The table lists the minimum direct gaps of 10 crystals of space group Fm-3m, calculated with G0W0@PBE in VASP 6.6.1. All structures come from an earlier relaxation with PBEsol. No calculation is needed for the mean atomic mass, which the formula fixes.

```
crystal	mean atomic mass (u)	minimum direct gap (eV)
K3Bi	81.6	0.770
Cs3Bi	151.9	1.588
Rb2PtCl6	64.3	4.149
Cs2PtCl6	74.8	4.369
Cs2SnCl6	66.4	5.150
Cs2NaInCl6	61.6	5.743
Na2PtH6	27.5	6.545
Cs2SiF6	45.3	11.030
Rb2SiF6	34.8	11.445
K2SiF6	24.5	11.855
```

As a rule, the mean atomic mass is lower where the minimum direct gap is larger, with some exceptions. One exception is Cs3Bi. It has a larger minimum direct gap than K3Bi, 1.588 eV against 0.770 eV, but a higher mean atomic mass, 151.9 u against 81.6 u. The largest minimum direct gap is found for K2SiF6 and the smallest for K3Bi, with 11.855 eV and 0.770 eV. Averaged over the 3 crystals that contain silicon, the minimum direct gap is 11.443 eV, against 4.045 eV for the rest. With one element replaced by the next in its group, the minimum direct gap drops each time: K2SiF6 11.855 eV, Rb2SiF6 11.445 eV, Cs2SiF6 11.030 eV.